# Results for crystals of space group Fm-3m: minimum direct gaps

For 10 crystals of space group Fm-3m, the minimum direct gaps were computed at the revPBE level in FLEUR and are listed here. All calculations started from structures that had been relaxed with PBEsol. The mean atomic mass needed no calculation beyond the formula.

```json
[
  {"crystal": "Na3P", "minimum direct gap (eV)": 0.80, "mean atomic mass (u)": 25},
  {"crystal": "SrCaTi2O6", "minimum direct gap (eV)": 1.94, "mean atomic mass (u)": 32},
  {"crystal": "Na3As", "minimum direct gap (eV)": 0.34, "mean atomic mass (u)": 36},
  {"crystal": "Na3Sb", "minimum direct gap (eV)": 0.63, "mean atomic mass (u)": 48},
  {"crystal": "ZrHfSn2O6", "minimum direct gap (eV)": 1.80, "mean atomic mass (u)": 60},
  {"crystal": "Cs2NaInCl6", "minimum direct gap (eV)": 3.35, "mean atomic mass (u)": 62},
  {"crystal": "Cs2TeCl6", "minimum direct gap (eV)": 2.88, "mean atomic mass (u)": 67},
  {"crystal": "Cs2YAgCl6", "minimum direct gap (eV)": 4.19, "mean atomic mass (u)": 68},
  {"crystal": "Cs2AgSbCl6", "minimum direct gap (eV)": 2.38, "mean atomic mass (u)": 71},
  {"crystal": "Cs2AgBiBr6", "minimum direct gap (eV)": 2.35, "mean atomic mass (u)": 106}
]
```

At the top of the range for minimum direct gap was Cs2YAgCl6 with 4.19 eV. At the bottom was Na3As with 0.34 eV. Crystals with a higher mean atomic mass mostly had a larger minimum direct gap as well, though not in every case.

The trend did not hold for Cs2AgBiBr6 and Cs2NaInCl6: Cs2AgBiBr6 had the higher mean atomic mass (106 u, against 62 u for Cs2NaInCl6), but its minimum direct gap, 2.35 eV, was smaller than that of Cs2NaInCl6, 3.35 eV. In the series Na3P 0.80 eV, Na3As 0.34 eV, Na3Sb 0.63 eV, where one element moved down its group, the minimum direct gap did not change in one direction throughout.

The calculations did not establish that every crystal here can be made. Several are so far only on paper.